Formation energy, density and longitudinal speed of sound of crystals of space group Pmmm

For 17 crystals of space group Pmmm, formation energy, density and longitudinal speed of sound were computed. The method was SevenNet-0, and the program was SevenNet 0.13.0. The table shows the results.

| crystal | formation energy (eV/atom) | density (g/cm³) | longitudinal speed of sound (km/s) |
|---|---|---|---|
| HfTa2NbO8 | −2.80 | 8.547 | 5.7 |
| Hf2SiSnO8 | −2.72 | 7.578 | 6.8 |
| Hf2GeSnO8 | −2.58 | 7.825 | 6.3 |
| KNaTaNbO6 | −2.57 | 5.523 | 7.5 |
| HfSi2GeO8 | −2.47 | 6.234 | 8.1 |
| ScHfGa4 | −0.47 | 7.846 | 4.0 |
| MnInNiRh | −0.22 | 9.189 | 4.5 |
| InNiCuPd | −0.20 | 9.792 | 4.3 |
| FeCoPt2 | −0.11 | 15.509 | 4.4 |
| Ni2PdPt | −0.04 | 13.035 | 4.8 |
| MnNi5CuPt | −0.02 | 10.658 | 4.8 |
| FeCoNi2 | −0.01 | 8.772 | 4.9 |
| MnCoNi5Ir | 0.00 | 10.811 | 5.0 |
| MnFe2Ni5 | 0.01 | 8.518 | 5.0 |
| FeCoPd2 | 0.03 | 10.000 | 4.1 |
| InCuAgIr | 0.08 | 12.234 | 3.8 |
| CoCuAuSn | 0.10 | 11.640 | 3.5 |

The longitudinal speed of sound is highest for HfSi2GeO8 (8.1 km/s) and lowest for CoCuAuSn (3.5 km/s). Where the longitudinal speed of sound is higher, the density is mostly lower. MnCoNi5Ir and ScHfGa4 break the trend. The longitudinal speed of sound is higher for MnCoNi5Ir (5.0 km/s) than for ScHfGa4 (4.0 km/s). The density is higher for MnCoNi5Ir (10.811 g/cm³) than for ScHfGa4 (7.846 g/cm³). Split the table by whether the crystals contain oxygen. The 5 that do have a mean longitudinal speed of sound of 6.9 km/s. The others have a mean of 4.4 km/s.

Limitation: the calculations do not establish that each crystal can be made. Some are purely hypothetical.